**Elastic constant C11, Poisson's ratio, elastic constant C12 and density for a set of crystals that contain ruthenium**

For 19 crystals that contain ruthenium I computed elastic constant C11, Poisson's ratio, elastic constant C12 and density at the MACE-MPA-0 level in MACE 0.3.16. The table gives the values.

\begin{tabular}{lrrrrr}
\hline
crystal & structure & C11 (GPa) & Poisson's ratio & C12 (GPa) & density (g/cm³) \\
\hline
Al6Cu2Ru & I4/mmm & 147 & 0.321 & 59.3 & 4.359 \\
Sr2RuPbO6 & P4/mmm & 228 & 0.287 & 70.4 & 6.752 \\
TiAlRu2 & Heusler & 393 & 0.276 & 102.0 & 8.069 \\
Sr3Ru2SnO9 & P4/mmm & 250 & 0.309 & 110.0 & 6.167 \\
Al5CoRu4 & P4/mmm & 343 & 0.241 & 110.4 & 7.498 \\
Sr2FeRuO6 & Fm-3m & 265 & 0.308 & 112.6 & 5.668 \\
Ti5AlRuC3 & R3m & 340 & 0.286 & 119.0 & 5.282 \\
NiRuSi4 & R-3m & 172 & 0.443 & 139.0 & 5.239 \\
CuAgIrRu & P3m1 & 330 & 0.332 & 147.3 & 13.255 \\
VRuSi & half-Heusler & 256 & 0.360 & 148.6 & 6.264 \\
AlCoRuGe & P4mm & 348 & 0.304 & 157.0 & 8.484 \\
CoNiRu2 & P3m1 & 434 & 0.271 & 163.2 & 10.507 \\
LiCuRu2O6 & R32 & 299 & 0.363 & 174.2 & 5.992 \\
TiNbRu2 & Heusler & 255 & 0.390 & 175.6 & 9.319 \\
FeCoRuSi & F-43m & 336 & 0.319 & 194.3 & 8.322 \\
NiRh2Ru & P3m1 & 466 & 0.300 & 197.2 & 11.396 \\
PtRu7 & P-6m2 & 627 & 0.266 & 203.2 & 13.317 \\
Ru4WMo3 & P-6m2 & 380 & 0.362 & 210.1 & 12.175 \\
RuMo3N4 & P-6m2 & 518 & 0.326 & 241.4 & 9.345 \\
\hline
\end{tabular}

In most cases I see a higher elastic constant C11 go along with a higher density. CuAgIrRu and TiAlRu2 are an exception. CuAgIrRu has the higher density (13.255 g/cm³ against 8.069 g/cm³). Yet its elastic constant C11 is lower, at 330 GPa against 393 GPa. Of all the crystals, PtRu7 has the highest density, at 13.317 g/cm³, and Al6Cu2Ru has the lowest, at 4.359 g/cm³.